The table lists the density, lattice parameter a and band gap of 7 crystals of space group Pa-3, calculated with PBE in CP2K 2026.2. Mean atomic masses were taken from the formulas and did not come from the calculations.

| crystal | density (g/cm³) | a (Å) | mean atomic mass (u) | band gap (eV) |
|---|---|---|---|---|
| TiO2 | 4.521 | 4.8957 | 27 | 1.376 |
| FeS2 | 5.027 | 5.4119 | 40 | 0.363 |
| PdSe2 | 7.029 | 6.2979 | 88 | 0.000 |
| PtSb2 | 10.182 | 6.5895 | 146 | 0.000 |
| PdTe2 | 7.830 | 6.7442 | 121 | 0.000 |
| CdSe2 | 5.835 | 6.7514 | 90 | 0.566 |
| MgTe2 | 5.006 | 7.1844 | 93 | 1.135 |

A larger band gap generally went together with a lower density. CdSe2 was an exception when compared with FeS2. Its band gap was larger, 0.566 eV against 0.363 eV, and yet its density was higher, 5.835 g/cm³ against 5.027 g/cm³.